### Crystals that contain antimony and their minimum direct gap, basal-plane lattice thermal conductivity at 300 K and formation energy

Listed here are 13 crystals that contain antimony with their minimum direct gap, basal-plane lattice thermal conductivity at 300 K and formation energy, calculated with r2SCAN in the unnamed plane-wave code.

| crystal | structure | minimum direct gap (eV) | basal-plane lattice thermal conductivity at 300 K (W/(m K)) | formation energy (eV/atom) |
|---|---|---|---|---|
| AlGaInSb3 | P3m1 | 0.2 | 18.10 | -0.2296 |
| In4SbAsP2 | I-42m | 0.3 | 17.60 | -0.3162 |
| GaSb | R-3m | 0.3 | 20.89 | -0.1503 |
| GaSb | wurtzite | 0.4 | 31.26 | -0.2218 |
| Ga3SbAs2 | I-4m2 | 0.5 | 25.97 | -0.3511 |
| AlGa4Sb5 | R3m | 0.5 | 34.18 | -0.2384 |
| Al6SbAs3P2 | P3m1 | 0.9 | 44.69 | -0.5639 |
| Al5InSb6 | P3m1 | 1.0 | 26.41 | -0.2462 |
| Ga4SbAsP2 | I-42m | 1.0 | 30.59 | -0.3898 |
| Al5SbAsP3 | R3m | 1.1 | 42.27 | -0.5747 |
| Al7Sb2As4P | R3m | 1.2 | 43.16 | -0.4991 |
| B3SbAsP | P3m1 | 1.6 | 192.82 | 0.0246 |
| B5SbAs3P | R3m | 1.7 | 299.47 | -0.0250 |

At 1.7 eV, the minimum direct gap of B5SbAs3P is the largest in the set. The minimum direct gap of AlGaInSb3 is the smallest, at 0.2 eV. The minimum direct gap and the basal-plane lattice thermal conductivity at 300 K tend to rise together. The tendency does not hold for Al5InSb6 and AlGa4Sb5. Although the minimum direct gap of Al5InSb6 is larger (1.0 eV against 0.5 eV), its basal-plane lattice thermal conductivity at 300 K is lower (26.41 W/(m K) against 34.18 W/(m K)). For the 6 crystals that contain gallium, the mean minimum direct gap is 0.5 eV, against 1.1 eV for the rest. Whether every crystal here can be made is not shown by calculations of this kind. Some of them exist only on paper.